The Fermi velocity and bulk modulus shown below were not measured but calculated, with PBEsol in VASP 6.6.1, for 8 crystals that contain antimony.

```
crystal	structure	mean Fermi velocity (×10⁵ m/s)	bulk modulus (GPa)
YbNiSb	half-Heusler	3.122	80.7
ScSb	rock salt	6.923	72.1
GaAlSb2	P4/mmm	8.532	68.0
In2SbAs	P4/mmm	7.933	62.5
Al2SbAs	Pmm2	10.412	61.4
GaInSb2	P4/mmm	8.979	59.6
InAuSb2	P-4m2	6.926	52.3
In3Sb	Fm-3m	10.616	48.2
```

Reading down the column, we find that the bulk modulus is highest for YbNiSb, at 80.7 GPa, and lowest for In3Sb, at 48.2 GPa. The bulk modulus and the Fermi velocity generally move in opposite directions here: where the bulk modulus is higher, the Fermi velocity is usually lower. The comparison of GaAlSb2 with InAuSb2 goes against the trend. Although GaAlSb2 has the higher bulk modulus of the two, 68.0 GPa rather than 52.3 GPa, its Fermi velocity is higher: 8.532 ×10⁵ m/s against 6.926 ×10⁵ m/s.